Computed volume per atom, band gap and formation energy for crystals that contain oxygen

The volume per atom, band gap and formation energy of 8 crystals that contain oxygen were computed with PBE+D3. CP2K was used for all runs, and the table shows the results.

| crystal | volume per atom (Å³) | band gap (eV) | formation energy (eV/atom) |
|---|---|---|---|
| Si2GeSnO8 (P2/m) | 9.5 | 2.033 | −2.008 |
| MgZnO2 (Cm) | 12.3 | 1.750 | −2.008 |
| MgZnO2 (Cmmm) | 12.8 | 1.923 | −1.996 |
| Sr2CuO3 (Immm) | 14.8 | 0.000 | −2.124 |
| BaGeO3 (R32) | 14.9 | 0.618 | −1.821 |
| Zn2CdSnO4 (P4mm) | 15.1 | 0.000 | −0.955 |
| KIO3 (P1) | 18.4 | 2.143 | −0.863 |
| SnO2 (P6_222) | 22.9 | 1.768 | −1.042 |

In general, a larger volume per atom goes with a higher formation energy. Compare Sr2CuO3 with Si2GeSnO8. The volume per atom is 14.8 Å³ for Sr2CuO3 and 9.5 Å³ for Si2GeSnO8. The formation energy is −2.124 eV/atom for Sr2CuO3 and −2.008 eV/atom for Si2GeSnO8, so it is lower for the crystal with the larger volume per atom. PBE+D3 usually gives band gaps that are smaller than measured values.